Effective electron mass and band gap of crystals that contain tin

The effective electron mass and band gap shown for these 12 crystals that contain tin are calculated values, obtained with r2SCAN+rVV10 in VASP. The atomic positions and cell shapes were taken from PBEsol relaxations done beforehand. One column stands apart: the mean atomic mass follows from the composition, not from the calculations.

```
crystal     structure  electron mass (mₑ)  band gap (eV)  mean atomic mass (u)
Sn3N4          P6_3/m                0.10          0.498                  58.9
SnTeO4           Cmmm                0.43          0.780                  51.7
CsLiSnN2        P-4m2                0.23          0.843                  57.3
HfSiSn2O8        Cmm2                0.34          2.659                  47.7
TiSnPb2O6        I4/m                0.37          2.719                  67.7
Hf2SnPb3O9       P4mm                0.33          2.795                  82.8
HfSnPb2O6      P4/mmm                0.29          2.921                  80.8
TiSnSe4O12        P-1                2.40          3.036                  37.5
HfZn2SnO6          R3                0.31          3.318                  52.4
Ca2TiSnO6        I4/m                0.79          3.643                  34.3
Sr2HfSnO6      P4/mbm                0.38          3.697                  56.8
Si3SnO8            C2                0.71          4.143                  27.6
```

Sorting the table by effective electron mass reveals a broad trend: crystals with a larger effective electron mass mostly have a lower mean atomic mass. One pair that goes against it is TiSnPb2O6 and HfZn2SnO6. Although TiSnPb2O6 has the larger effective electron mass, 0.37 mₑ compared with 0.31 mₑ, its mean atomic mass of 67.7 u is higher than the 52.4 u of HfZn2SnO6. Comparing Hf2SnPb3O9 with Sn3N4 gives one more exception. The larger effective electron mass belongs to Hf2SnPb3O9, at 0.33 mₑ against 0.10 mₑ, but its mean atomic mass of 82.8 u is still higher than the 58.9 u of Sn3N4. Of all the crystals listed, TiSnSe4O12 has the largest effective electron mass (2.40 mₑ) and Sn3N4 the smallest effective electron mass (0.10 mₑ).